Maximum shift of a host atom, defect formation energy and outward shift of the neighbours of point defects in crystals that contain aluminium

Below are calculated values of the maximum shift of a host atom, defect formation energy and outward shift of the neighbours for 10 point defects in crystals that contain aluminium. The method throughout was SevenNet-0, run in SevenNet.

| crystal | crystal structure | defect | max. shift of a host atom (Å) | defect formation energy (eV) | mean outward shift of neighbours (Å) |
|---|---|---|---|---|---|
| AlGaCu2S4 | P-3m1 | Al vacancy, cell of 31 atoms | 0.52 | 3.9 | 0.055 |
| ScAl5N6 | Cm | N vacancy (site 2 of 6), cell of 35 atoms | 0.13 | 4.9 | 0.009 |
| AlGa5P6 | P3m1 | P-on-Ga antisite (site 2 of 5), cell of 36 atoms | 0.04 | 1.3 | −0.038 |
| Sc2AlInO6 | R3 | O vacancy (site 1 of 2), cell of 39 atoms | 0.37 | 4.5 | 0.043 |
| AlCu3 | Pmmn | Cu-on-Al antisite, cell of 32 atoms | 0.02 | 1.2 | −0.014 |
| Ti2AlN | P6_3/mmc | N vacancy, cell of 31 atoms | 0.05 | 4.4 | 0.044 |
| MgAl2O4 | spinel | Al vacancy, cell of 27 atoms | 0.26 | 11.7 | 0.225 |
| Al2Ru | Fddd | Al vacancy, cell of 23 atoms | 0.31 | 0.5 | −0.085 |
| AlCu | C2/m | Cu vacancy (site 2 of 3), cell of 29 atoms | 0.27 | 0.7 | −0.046 |
| AlPtMo6 | Pm-3 | Al vacancy, cell of 31 atoms | 0.03 | 3.1 | −0.028 |

Defect formation energy runs from 0.5 eV for the Al vacancy in Al2Ru up to 11.7 eV for the Al vacancy in MgAl2O4. Taken across the table, the crystals with the larger outward shift of the neighbours mostly show the higher defect formation energy too. Compare the Al vacancy in AlGaCu2S4 and the N vacancy in ScAl5N6. Although the Al vacancy in AlGaCu2S4 has the larger outward shift of the neighbours (0.055 Å, with 0.009 Å for the N vacancy in ScAl5N6), its defect formation energy is lower, at 3.9 eV against 4.9 eV. All defects are taken as neutral. Defect energies refer to exchange of atoms with the pure elements.